## Crystals of space group Pmmm: density and volume per atom

For this part of the report, 19 crystals of space group Pmmm were calculated with PET-MAD-S 1.6 in UPET, and their density and volume per atom are given in the table.

```json
[
  {"crystal": "YSc5N6", "density (g/cm³)": 4.64, "volume per atom (Å³)": 11.85},
  {"crystal": "YIn3N4", "density (g/cm³)": 7.75, "volume per atom (Å³)": 13.10},
  {"crystal": "Ti2NbN3", "density (g/cm³)": 6.41, "volume per atom (Å³)": 9.96},
  {"crystal": "Hf2TaNbGe4", "density (g/cm³)": 10.89, "volume per atom (Å³)": 17.57},
  {"crystal": "Ti2NbVSi4", "density (g/cm³)": 5.10, "volume per atom (Å³)": 14.33},
  {"crystal": "YAl3N4", "density (g/cm³)": 4.67, "volume per atom (Å³)": 10.04},
  {"crystal": "NaLaSi4", "density (g/cm³)": 3.60, "volume per atom (Å³)": 21.09},
  {"crystal": "AlInBi2", "density (g/cm³)": 8.34, "volume per atom (Å³)": 27.86},
  {"crystal": "YGa3N4", "density (g/cm³)": 6.79, "volume per atom (Å³)": 10.82},
  {"crystal": "Sc3GaN4", "density (g/cm³)": 4.97, "volume per atom (Å³)": 10.88},
  {"crystal": "CaZrIn10Rh2", "density (g/cm³)": 7.89, "volume per atom (Å³)": 22.33},
  {"crystal": "TiWO4", "density (g/cm³)": 7.55, "volume per atom (Å³)": 10.84},
  {"crystal": "ZnAlCuSb2", "density (g/cm³)": 6.29, "volume per atom (Å³)": 21.07},
  {"crystal": "VWB4", "density (g/cm³)": 9.36, "volume per atom (Å³)": 8.22},
  {"crystal": "ZrTa7Si8", "density (g/cm³)": 10.26, "volume per atom (Å³)": 16.00},
  {"crystal": "RhIr", "density (g/cm³)": 17.49, "volume per atom (Å³)": 14.01},
  {"crystal": "NbAlB4", "density (g/cm³)": 5.07, "volume per atom (Å³)": 8.90},
  {"crystal": "ScVH2", "density (g/cm³)": 3.95, "volume per atom (Å³)": 10.30},
  {"crystal": "Sn2BrNF4", "density (g/cm³)": 4.01, "volume per atom (Å³)": 21.08}
]
```

Across the table, the density did not follow the volume per atom in any clear way. Each density followed from the mean atomic mass divided by the volume per atom. Since the masses were in u and the volumes in Å³, the values were multiplied by 1.6605 to get g/cm³. AlInBi2 came out with the largest volume per atom, 27.86 Å³, and VWB4 with the smallest volume per atom, 8.22 Å³.